# Computed band gap, heat capacity at 300 K, mean nearest-neighbour distance and entropy at 298 K across crystals that contain barium

This entry collects 10 crystals that contain barium. For each one, the band gap, heat capacity at 300 K, mean nearest-neighbour distance and entropy at 298 K were calculated with PBEsol, and the runs were done in VASP.

```
crystal              band gap (eV)  isobaric heat capacity at 300 K (J/(K·mol of atoms))  mean nearest-neighbour distance (Å)  entropy at 298 K (J/(K·mol of atoms))
BaPd2P2 (I4/mmm)             0.000                                                    25                                2.589                                     38
BaZn2P2 (I4/mmm)             0.000                                                    24                                2.636                                     36
Ba3SrTe4 (Pm-3m)             1.474                                                    25                                3.436                                     49
Ba3Sr (Fm-3m)                0.000                                                    26                                4.182                                     61
BaAl4 (I4/mmm)               0.000                                                    24                                2.842                                     31
BaSr (CsCl type)             0.000                                                    26                                4.149                                     59
KBa (CsCl type)              0.000                                                    27                                4.389                                     62
BaPt2 (cubic Laves)          0.000                                                    25                                2.951                                     44
BaMoO4 (I4_1/a)              4.019                                                    20                                1.932                                     25
BaLiP (P6_3/mmc)             0.870                                                    23                                2.839                                     33
```

The highest entropy at 298 K in the table belongs to KBa, at 62 J/(K·mol of atoms). At the other end, BaMoO4 has the lowest entropy at 298 K, at 25 J/(K·mol of atoms). Looking down the table, you will see that a higher entropy at 298 K mostly comes with a higher heat capacity at 300 K, although not in every case. The trend does not hold for BaAl4 compared with BaLiP. Although BaAl4 has the higher heat capacity at 300 K, 24 J/(K·mol of atoms) against 23 J/(K·mol of atoms), its entropy at 298 K of 31 J/(K·mol of atoms) is lower than the 33 J/(K·mol of atoms) of BaLiP. If you separate out the 3 crystals that contain strontium, their mean entropy at 298 K comes to 56 J/(K·mol of atoms). The remaining crystals have a mean of 38 J/(K·mol of atoms).